This table holds calculated distance to the site's neighbours and density of states near the Fermi level for 9 point defects in crystals that contain tin. The method was r2SCAN, run in the unnamed plane-wave code.

```json
[
  {"crystal": "Ba5Ga5Sn", "crystal structure": "P-6m2", "defect": "Sr-doped, cell of 33 atoms", "mean distance to neighbours (Å)": 3.546, "DOS within 0.4 eV of the Fermi level (states/eV per atom)": 0.36},
  {"crystal": "ScAgSn", "crystal structure": "P-62m", "defect": "11.1% Pb", "mean distance to neighbours (Å)": 3.232, "DOS within 0.4 eV of the Fermi level (states/eV per atom)": 0.42},
  {"crystal": "Nb3Sn", "crystal structure": "Pm-3n", "defect": "Sb-doped, cell of 32 atoms", "mean distance to neighbours (Å)": 2.953, "DOS within 0.4 eV of the Fermi level (states/eV per atom)": 1.08},
  {"crystal": "Pt3Sn4", "crystal structure": "R-3m", "defect": "25% Pb", "mean distance to neighbours (Å)": 2.945, "DOS within 0.4 eV of the Fermi level (states/eV per atom)": 0.33},
  {"crystal": "CuAuSn2", "crystal structure": "P-6m2", "defect": "Bi-doped, cell of 32 atoms", "mean distance to neighbours (Å)": 2.937, "DOS within 0.4 eV of the Fermi level (states/eV per atom)": 0.32},
  {"crystal": "IrSn2", "crystal structure": "fluorite", "defect": "6.25% Ge", "mean distance to neighbours (Å)": 2.680, "DOS within 0.4 eV of the Fermi level (states/eV per atom)": 0.41},
  {"crystal": "CuSn", "crystal structure": "NiAs type", "defect": "Ga-doped, cell of 32 atoms", "mean distance to neighbours (Å)": 2.621, "DOS within 0.4 eV of the Fermi level (states/eV per atom)": 0.28},
  {"crystal": "Ge4Sn", "crystal structure": "C2/m", "defect": "12.5% P", "mean distance to neighbours (Å)": 2.442, "DOS within 0.4 eV of the Fermi level (states/eV per atom)": 0.14},
  {"crystal": "Ge2Sn2C", "crystal structure": "Cm", "defect": "8.33% In", "mean distance to neighbours (Å)": 2.307, "DOS within 0.4 eV of the Fermi level (states/eV per atom)": 0.11}
]
```

Sb-doped Nb3Sn has the highest density of states near the Fermi level in the table, at 1.08 states/eV per atom. Ge2Sn2C with 8.33% In has the lowest, at 0.11 states/eV per atom. Crystals with a larger distance to the site's neighbours mostly have a higher density of states near the Fermi level as well. Sr-doped Ba5Ga5Sn and Sb-doped Nb3Sn break the tendency. With 3.546 Å, the distance to the site's neighbours of Sr-doped Ba5Ga5Sn is larger than the 2.953 Å of Sb-doped Nb3Sn. Its density of states near the Fermi level, 0.36 states/eV per atom, is lower than the 1.08 states/eV per atom of Sb-doped Nb3Sn. The distance to the site's neighbours is almost equal for Sb-doped Nb3Sn (2.953 Å) and Pt3Sn4 with 25% Pb (2.945 Å). The density of states near the Fermi level is not: 1.08 states/eV per atom for Sb-doped Nb3Sn, 0.33 states/eV per atom for Pt3Sn4 with 25% Pb.